Here are maximum zone-centre phonon frequency without LO shift, density and lattice parameter a for 10 crystals with the zinc-blende structure. None of these are measured. They were calculated with PET-MAD-S 1.6 in UPET. Mean atomic mass comes from the formula alone. No calculation is needed.

| crystal | mean atomic mass (u) | max. phonon at Γ, no LO shift (cm⁻¹) | density (g/cm³) | a (Å) |
|---|---|---|---|---|
| BeO | 13 | 735.13 | 3.0 | 3.7942 |
| BeS | 21 | 568.80 | 2.4 | 4.8693 |
| TiGe | 60 | 254.34 | 4.1 | 5.8095 |
| SnC | 65 | 544.99 | 6.7 | 5.0500 |
| CuBr | 72 | 136.43 | 5.3 | 5.6476 |
| AlSb | 74 | 305.30 | 4.2 | 6.1837 |
| MgTe | 76 | 238.86 | 3.7 | 6.4613 |
| GeSn | 96 | 226.65 | 5.5 | 6.1501 |
| CdTe | 120 | 132.16 | 5.7 | 6.5550 |
| HgSe | 140 | 110.55 | 7.8 | 6.2016 |

As a rule, a higher maximum zone-centre phonon frequency without LO shift comes with a lower mean atomic mass. The rule is not strict. Compare MgTe with CuBr. MgTe has the higher maximum zone-centre phonon frequency without LO shift: 238.86 cm⁻¹ against 136.43 cm⁻¹. Its mean atomic mass is higher, though: 76 u against 72 u. The maximum zone-centre phonon frequency without LO shift ranges from 110.55 cm⁻¹ for HgSe to 735.13 cm⁻¹ for BeO.